Calculated values of the Poisson's ratio and elastic constant C33 follow for 9 crystals of space group P4/mmm. The method is MACE-MPA-0+D3(BJ), and the program is MACE.

\begin{tabular}{lrr}
\hline
crystal & Poisson's ratio & C33 (GPa) \\
\hline
NaLaZr2O6 & 0.3225 & 335 \\
NaLaHf2O6 & 0.3051 & 344 \\
NaLaTi2O6 & 0.2853 & 333 \\
BaSrSO & 0.2539 & 101 \\
BaSrZrSnO6 & 0.2539 & 292 \\
Ba2HfTiO6 & 0.2441 & 309 \\
HfAl2PbO6 & 0.2427 & 291 \\
Ba2InSbO6 & 0.2344 & 194 \\
BaSrTeO & 0.2255 & 88 \\
\hline
\end{tabular}

The elastic constant C33 and the Poisson's ratio tend to rise together. HfAl2PbO6 and BaSrSO run against this tendency. HfAl2PbO6 has the higher elastic constant C33, 291 GPa against 101 GPa, but its Poisson's ratio, 0.2427, is lower than the 0.2539 of BaSrSO. The Poisson's ratio ranges from 0.2255 for BaSrTeO to 0.3225 for NaLaZr2O6.